### Calculated formation energy, density of states near the Fermi level and transverse speed of sound of crystals of space group Fm-3m

Every value in the table below is a calculated one: the unnamed code was used with PBEsol to obtain the formation energy, density of states near the Fermi level and transverse speed of sound of 17 crystals of space group Fm-3m.

```
crystal    formation energy (eV/atom)  DOS within 0.2 eV of the Fermi level (states/eV per atom)  transverse speed of sound (km/s)
AgPt7                          -0.004                                                      1.315                              2.02
Ni6Cu2C                        -0.005                                                      1.042                              2.92
NbMo3                          -0.090                                                      0.528                              3.33
VMo3                           -0.103                                                      0.527                              3.44
In2Ni6C                        -0.160                                                      0.657                              2.44
AlPd7                          -0.328                                                      1.327                              2.36
TiPd7                          -0.334                                                      1.108                              2.55
TiIr7                          -0.378                                                      0.615                              3.36
Ca6SiSnN2                      -0.790                                                      0.787                              3.56
Ca6PbBiN2                      -0.969                                                      0.461                              2.96
Ca6SnBiN2                      -0.996                                                      0.462                              3.19
Ba2AlOsS6                      -1.043                                                      0.745                              2.54
Ba2FePbO6                      -1.888                                                      0.124                              3.06
K2ZrRuO6                       -1.994                                                      0.483                              4.56
Ba2LiRuO6                      -2.002                                                      0.537                              2.82
Sr2ScRuO6                      -2.558                                                      0.326                              4.02
Ba2TiRuO6                      -2.569                                                      0.268                              3.91
```

The transverse speed of sound is highest for K2ZrRuO6 (4.56 km/s) and lowest for AgPt7 (2.02 km/s). A higher transverse speed of sound and a lower density of states near the Fermi level tend to go together in these crystals, even if not every crystal fits the pattern. Look at Ca6SiSnN2 and Ca6PbBiN2 to see that the rule is not strict: Ca6SiSnN2 has a higher transverse speed of sound (3.56 km/s against 2.96 km/s), but a higher density of states near the Fermi level (0.787 states/eV per atom against 0.461 states/eV per atom). Another exception is found with K2ZrRuO6 and Ba2FePbO6. K2ZrRuO6 has the higher transverse speed of sound of the two (4.56 km/s against 3.06 km/s), yet its density of states near the Fermi level is higher than that of Ba2FePbO6 (0.483 states/eV per atom against 0.124 states/eV per atom). If we separate out the 4 crystals that contain ruthenium, their transverse speed of sound averages 3.83 km/s, against 2.90 km/s for the others. A similar transverse speed of sound does not guarantee a similar density of states near the Fermi level. Ni6Cu2C has 2.92 km/s and Ca6PbBiN2 has 2.96 km/s, yet their density of states near the Fermi level values are 1.042 states/eV per atom and 0.461 states/eV per atom. Calculations of this kind do not tell us whether all of these crystals can actually be made, and some of them exist only on paper.